For 15 crystals that contain oxygen, the density and volume per atom below were calculated with MACE-MPA-0 in MACE 0.3.16. The mean atomic mass follows directly from the formula and is not a calculated value.

| crystal | density (g/cm³) | volume per atom (Å³) | mean atomic mass (u) |
|---|---|---|---|
| KZr2BiO6 (C2/m) | 4.62 | 18.925 | 52.65 |
| Ba2LaTaO6 (C2/m) | 6.90 | 16.611 | 69.05 |
| Ga2Ge2O7 (C2/c) | 4.78 | 12.534 | 36.06 |
| ScGaCu2O4 (P312) | 5.15 | 12.331 | 38.22 |
| Sr2TiRuO6 (P4/mcc) | 5.61 | 12.429 | 42.02 |
| LaGa2BO6 (R32) | 5.73 | 11.166 | 38.52 |
| YTaGe2O6 (P4/mmm) | 5.76 | 14.746 | 51.11 |
| SrCdO2 (P4/mmm) | 6.18 | 15.574 | 58.01 |
| Sn2O (I4_1/amd) | 7.14 | 19.633 | 84.47 |
| Ba2NaReO6 (Fm-3m) | 6.48 | 14.858 | 57.99 |
| Hf2N2O (C2/m) | 11.14 | 11.958 | 80.20 |
| Ca2LaNbO6 (P4/mmm) | 4.18 | 16.223 | 40.80 |
| Na3VH6O7 (R3) | 2.33 | 9.963 | 14.00 |
| La2HgGeO6 (P4/mmm) | 7.76 | 13.839 | 64.70 |
| Sr2Mn2O5 (Pbam) | 5.06 | 13.326 | 40.57 |

Crystals with a higher density mostly have a higher mean atomic mass. The tendency does not hold for LaGa2BO6 against KZr2BiO6. With a density of 5.73 g/cm³ against 4.62 g/cm³, LaGa2BO6 still has a mean atomic mass of 38.52 u, which is lower than the 52.65 u of KZr2BiO6. KZr2BiO6 has the heavier atoms yet is the less dense of the two. The reason is that they take up more room: the volume per atom is 18.925 Å³ for KZr2BiO6 against 11.166 Å³ for LaGa2BO6.